Calculated values (r2SCAN+rVV10, VASP) of the electron affinity, minimum direct gap and ionisation energy are listed for 10 films that contain arsenic. Structural relaxation was done separately, with PBE.

```
crystal,crystal structure,film,electron affinity (eV),minimum direct gap (eV),ionisation energy (eV)
Al4InAs2P3(11-20),R3m,4.0 Å,3.66,2.49,6.02
AlAs(110),zinc blende,16.2 Å,4.31,1.91,5.63
Al4SbAsP2(010),Cm,6.1 Å,5.09,0.40,5.49
B2AsN(010),C2/m,6.5 Å,4.87,0.34,5.21
ZnSnAs2(11-20),P3m1,8.4 Å,4.49,0.71,5.19
Al3GaSb3As(11-20),R3m,6.5 Å,4.87,0.39,5.17
AlGaAsN(11-20),R3m,7.1 Å,4.03,1.07,5.09
Ga5Sb3As2(11-20),R3m,8.5 Å,4.00,1.15,4.93
AlGa2Sb2As(010),Imm2,8.6 Å,3.97,1.02,4.92
CaZn2As2(10-11),P-3m1,12.9 Å,3.86,1.05,4.92
```

The minimum direct gap tends to be smaller where the electron affinity is larger. AlAs(110) and AlGa2Sb2As(010) go against this. AlAs(110) has the larger electron affinity (4.31 eV against 3.97 eV), yet its minimum direct gap is larger: 1.91 eV against 1.02 eV. The tendency fails for Ga5Sb3As2(11-20) and CaZn2As2(10-11) too: with 4.00 eV against 3.86 eV, Ga5Sb3As2(11-20) has the larger electron affinity, but with 1.15 eV against 1.05 eV, its minimum direct gap is larger than that of CaZn2As2(10-11). Of all entries, Al4SbAsP2(010) has the largest electron affinity and Al4InAs2P3(11-20) the smallest: 5.09 eV and 3.66 eV.